Density and volume per atom across crystals of space group I-4m2

Quantum ESPRESSO calculations at the PBE level gave the density and volume per atom of the 15 crystals of space group I-4m2 listed here. Mean atomic mass comes from the formula, not from the calculations.

| crystal | density (g/cm³) | volume per atom (Å³) | mean atomic mass (u) |
|---|---|---|---|
| GeBiSbTe4 | 6.5 | 33.14 | 131 |
| MgHg2Te2Se | 6.2 | 34.02 | 127 |
| ZnCd2Te3 | 5.5 | 33.85 | 112 |
| In3SbAs2 | 5.3 | 31.92 | 103 |
| BaCoNiAs2 | 6.6 | 20.22 | 81 |
| Zn5TeSe4 | 5.2 | 24.65 | 77 |
| Zn4BeSe5 | 5.0 | 22.19 | 67 |
| Fe2CoNi | 8.3 | 11.44 | 57 |
| NbNiSi2 | 6.3 | 13.61 | 52 |
| Si4GeSn | 3.6 | 23.17 | 51 |
| Zn4BeS5 | 3.8 | 18.90 | 43 |
| ZrHfTi2O8 | 5.5 | 12.48 | 41 |
| Ti4CS | 4.2 | 15.46 | 39 |
| Si5Ge3C2 | 3.8 | 16.56 | 38 |
| GeO2 | 3.3 | 17.58 | 35 |

The largest volume per atom belongs to MgHg2Te2Se, the smallest to Fe2CoNi. Crystals with a larger volume per atom mostly have a higher mean atomic mass. One exception: GeO2 has a larger volume per atom than Fe2CoNi (17.58 Å³ against 11.44 Å³), while its mean atomic mass is lower (35 u against 57 u). Mean volume per atom: 31.41 Å³ for the 4 crystals that contain tellurium, 18.50 Å³ for the rest.